**Crystals of three elements: elastic constant C11 and elastic constant C44**

Calculated elastic constant C11 and elastic constant C44 of 11 crystals of three elements are given below. Method: PBEsol. Program: unnamed code.

```
crystal   structure  C11 (GPa)  C44 (GPa)
NaMgSb       P4/nmm       64.6       13.3
InTlTe2      I4/mcm       40.3       16.7
SnSF2        P4/mmm      178.4       19.2
GaIn4P5         R3m      120.5       30.5
ThV2H2       P6/mmm      165.5       46.3
LuScO3         R-3c      263.0       56.0
B3Sb2As        P3m1      254.9       79.8
YB2C2        P4/mbm      537.5       94.7
ScGaO3       P6_3cm      279.4      110.9
Al4Ni5Cu     P4/mmm      196.4      127.6
YSc4N5       I4/mmm      401.9      155.2
```

As a tendency, elastic constant C11 is higher in crystals whose elastic constant C44 is higher. Against the tendency: elastic constant C44 127.6 GPa for Al4Ni5Cu and 56.0 GPa for LuScO3, elastic constant C11 196.4 GPa and 263.0 GPa. The elastic constant C11 of Al4Ni5Cu is thus lower despite its higher elastic constant C44. Elastic constant C44 ranges from 13.3 GPa for NaMgSb to 155.2 GPa for YSc4N5. The mean elastic constant C44 is 107.4 GPa among the 3 crystals that contain scandium and 53.5 GPa among the others.